How tellurium vacancies compare in maximum shift of a host atom, outward shift of the neighbours and gap between filled and empty levels

Here are 8 tellurium vacancies, each with its maximum shift of a host atom, outward shift of the neighbours and gap between filled and empty levels. The numbers come from calculations with PBE+D3(BJ), run in the unnamed plane-wave code.

```
crystal      crystal structure                                                defect  max. shift of a host atom (Å)  mean outward shift of neighbours (Å)  gap between filled and empty levels (eV)
Bi3SbTe6                    Pm            Te vacancy (site 2 of 6), cell of 29 atoms                           0.26                                  −0.1                                      0.18
BiSb3Te5Se                  Cm            Te vacancy (site 3 of 5), cell of 29 atoms                           0.17                                  −0.2                                      0.21
BiSb3Te6                    Cm            Te vacancy (site 2 of 6), cell of 29 atoms                           0.43                                  −0.2                                      0.25
BiSb3Te3Se3                 Pm  Te vacancy (next to 1 Bi and 2 Sb), cell of 39 atoms                           0.67                                  −0.2                                      0.31
BiSb5Te9                    Cm            Te vacancy (site 4 of 9), cell of 29 atoms                           0.41                                  −0.2                                      0.18
InBi4SbTe9                  P1            Te vacancy (site 4 of 9), cell of 29 atoms                           0.15                                   0.0                                      0.00
As2Te3                    C2/m            Te vacancy (site 2 of 3), cell of 29 atoms                           0.66                                   0.2                                      0.00
Bi2Te3                    R-3m            Te vacancy (3-fold site), cell of 34 atoms                           0.20                                  −0.2                                      0.42
```

In most cases, the crystals with the larger outward shift of the neighbours show the smaller gap between filled and empty levels.